So far, 18 crystals of two elements have been calculated with optB86b-vdW in VASP, and their densities of states near the Fermi level are listed in the table. Relaxation of the structures had been done with PBEsol before this step. The column of mean atomic masses follows from each formula and needs no calculation.

\begin{tabular}{lrr}
\hline
crystal & DOS within 0.2 eV of the Fermi level (states/eV per atom) & mean atomic mass (u) \\
\hline
NbO2 (rutile) & 0.499 & 41.63 \\
NbN (NiAs type) & 0.198 & 53.46 \\
FeNi (Fmmm) & 0.915 & 57.27 \\
TiZn3 (Cu3Au type) & 0.781 & 61.00 \\
NiGe (Pnma) & 0.296 & 65.66 \\
TiPd (P2\_1/m) & 1.073 & 77.14 \\
Cu5Ir (R-3m) & 0.596 & 84.99 \\
PdSe (zinc blende) & 0.876 & 92.70 \\
In2Cu (C2/m) & 0.335 & 97.73 \\
Ga3Au (I4/mmm) & 0.387 & 101.53 \\
MgAu (CsCl type) & 0.280 & 110.64 \\
PtSi (Pnma) & 0.232 & 111.58 \\
TiPt (P2\_1/m) & 0.883 & 121.47 \\
WMo2 (Fmmm) & 0.580 & 125.25 \\
WMo (Cmmm) & 0.543 & 139.90 \\
RuRe (P3m1) & 0.758 & 143.64 \\
RuRe (R-3m) & 0.994 & 143.64 \\
LuBi (rock salt) & 0.149 & 191.97 \\
\hline
\end{tabular}

- For density of states near the Fermi level, the range runs from 0.149 states/eV per atom for LuBi up to 1.073 states/eV per atom for TiPd.
- Here, mean atomic mass seems unrelated to density of states near the Fermi level.
- Taking the 3 crystals that contain titanium separately, their mean density of states near the Fermi level is 0.912 states/eV per atom, and that of the others 0.509 states/eV per atom.